Calculations with PBE, carried out in CP2K, provide the formation energy and density of states near the Fermi level of the 8 crystals of space group P3m1 listed in the table below. The column for the mean atomic mass is derived from the formula of each crystal rather than from the calculations.

<table>
<tr><th>crystal</th><th>mean atomic mass (u)</th><th>formation energy (eV/atom)</th><th>DOS within 0.2 eV of the Fermi level (states/eV per atom)</th></tr>
<tr><td>HfTa3P2C2</td><td>100.91</td><td>-0.563</td><td>0.64</td></tr>
<tr><td>HfV2CN2</td><td>53.40</td><td>-1.018</td><td>0.63</td></tr>
<tr><td>CuPt</td><td>129.31</td><td>-0.099</td><td>0.61</td></tr>
<tr><td>In2NiSn</td><td>101.76</td><td>0.078</td><td>0.53</td></tr>
<tr><td>NbBC2</td><td>31.93</td><td>0.556</td><td>0.48</td></tr>
<tr><td>VBC2</td><td>21.44</td><td>0.402</td><td>0.45</td></tr>
<tr><td>TaBC2</td><td>53.95</td><td>0.524</td><td>0.45</td></tr>
<tr><td>GeSn3C2</td><td>75.46</td><td>0.809</td><td>0.17</td></tr>
</table>

Of the crystals in the table, HfTa3P2C2 has the highest density of states near the Fermi level (0.64 states/eV per atom) and GeSn3C2 the lowest (0.17 states/eV per atom). A tendency can be observed for the density of states near the Fermi level to be lower in crystals whose formation energy is higher, though not without exceptions. NbBC2 departs from this tendency: its formation energy is higher than that of VBC2 (0.556 eV/atom against 0.402 eV/atom), yet its density of states near the Fermi level is higher (0.48 states/eV per atom against 0.45 states/eV per atom). As one element is replaced by its heavier group neighbours (VBC2 0.45 states/eV per atom, NbBC2 0.48 states/eV per atom, TaBC2 0.45 states/eV per atom), the density of states near the Fermi level shows no monotonic trend.